Calculated values of the volume per atom, formation energy and density are reported for 12 crystals that contain arsenic. MACE was used throughout, with MACE-MPA-0+D3(BJ) as the method.

| crystal | structure | volume per atom (Å³) | formation energy (eV/atom) | density (g/cm³) |
|---|---|---|---|---|
| IrAs2 | P2_1/c | 17.523 | -0.488 | 10.805 |
| Ti4Co4SbAs3 | P-43m | 15.089 | -0.775 | 7.096 |
| InTl3CdAs4Se | R3m | 29.646 | -0.036 | 6.828 |
| AlGa5Sb2As4 | P1 | 24.592 | -0.245 | 5.170 |
| Ga4As3P | Pmm2 | 22.159 | -0.343 | 5.008 |
| AlGa3SbAs3 | R3m | 24.163 | -0.266 | 5.005 |
| In3AsP2 | P3m1 | 26.803 | -0.177 | 4.970 |
| GaAlAs2 | P3m1 | 22.925 | -0.372 | 4.465 |
| RbAsO2 | Pbcm | 19.640 | -1.703 | 4.067 |
| Ca3As2O8 | R-3m | 12.800 | -2.489 | 3.972 |
| Al5InAs5P | Cm | 23.124 | -0.400 | 3.921 |
| Al2InAsP2 | Imm2 | 22.661 | -0.405 | 3.733 |

The largest volume per atom in the table is found for InTl3CdAs4Se (29.646 Å³), and the smallest for Ca3As2O8 (12.800 Å³). A larger volume per atom is generally accompanied by a higher formation energy, although the trend is not strict. Contrary to this tendency, Al5InAs5P has a larger volume per atom than Ga4As3P (23.124 Å³ against 22.159 Å³), while its formation energy is lower (-0.400 eV/atom against -0.343 eV/atom). The mean volume per atom amounts to 25.559 Å³ for the 4 crystals that contain indium and to 19.861 Å³ for the others.